Here are 7 titanium-doped crystals, each with its change in volume per atom, substitution energy and distance to the site's neighbours. The numbers come from calculations with MACE-MPA-0, run in MACE.

<table>
<tr><th>crystal</th><th>crystal structure</th><th>defect</th><th>change in volume (%)</th><th>substitution energy (eV)</th><th>mean distance to neighbours (Å)</th></tr>
<tr><td>WSi2</td><td>I4/mmm</td><td>Ti-doped, cell of 27 atoms</td><td>1.274</td><td>0.689</td><td>2.66</td></tr>
<tr><td>HfV2</td><td>cubic Laves</td><td>Ti-doped, cell of 24 atoms</td><td>1.213</td><td>0.156</td><td>2.71</td></tr>
<tr><td>Ga2Te3</td><td>I4_1md</td><td>Ti-doped, cell of 30 atoms</td><td>0.752</td><td>−0.182</td><td>2.73</td></tr>
<tr><td>GaP</td><td>wurtzite</td><td>Ti-doped, cell of 36 atoms</td><td>0.321</td><td>0.220</td><td>2.40</td></tr>
<tr><td>TaMo4</td><td>I4/m</td><td>Ti-doped, cell of 25 atoms</td><td>−0.479</td><td>−0.193</td><td>2.76</td></tr>
<tr><td>GaIn3P4</td><td>Amm2</td><td>Ti-doped, cell of 32 atoms</td><td>−1.040</td><td>−0.212</td><td>2.42</td></tr>
<tr><td>InCd2AgS4</td><td>I-42m</td><td>Ti-doped, cell of 40 atoms</td><td>−1.149</td><td>−1.409</td><td>2.31</td></tr>
</table>

There is a clear tendency here. The substitution energy is usually higher when the change in volume per atom is larger. Ti-doped HfV2 and Ti-doped GaP go against this tendency. Ti-doped HfV2 has the larger change in volume per atom, 1.213 % against 0.321 %. Yet its substitution energy is lower, 0.156 eV against 0.220 eV. The substitution energy spans a range from −1.409 eV for Ti-doped InCd2AgS4 to 0.689 eV for Ti-doped WSi2.

The defects are all neutral. Their energies are given for atoms exchanged with the pure elements.